**Crystals of space group R-3m, with calculated density and volume per atom**

This table gives the density and volume per atom of 8 crystals of space group R-3m. The values come from PBE calculations run in the unnamed code.

| crystal | density (g/cm³) | volume per atom (Å³) |
|---|---|---|
| W3N2 | 16.8 | 11.49 |
| Mg2Zn3O5 | 5.4 | 9.94 |
| Si4Ge | 2.9 | 21.07 |
| Sc | 3.0 | 24.69 |
| Sr2TeO | 5.0 | 26.46 |
| Be | 1.9 | 7.90 |
| Ag2B3 | 7.1 | 11.59 |
| Bi4O | 10.8 | 26.29 |

Among these crystals, the volume per atom is largest for Sr2TeO (26.46 Å³). It is smallest for Be (7.90 Å³). The volume per atom varies without a clear pattern when the crystals are compared by density. The density follows from two quantities. These are the mean atomic mass in u and the volume per atom in Å³. Their quotient times 1.6605 gives the density in g/cm³.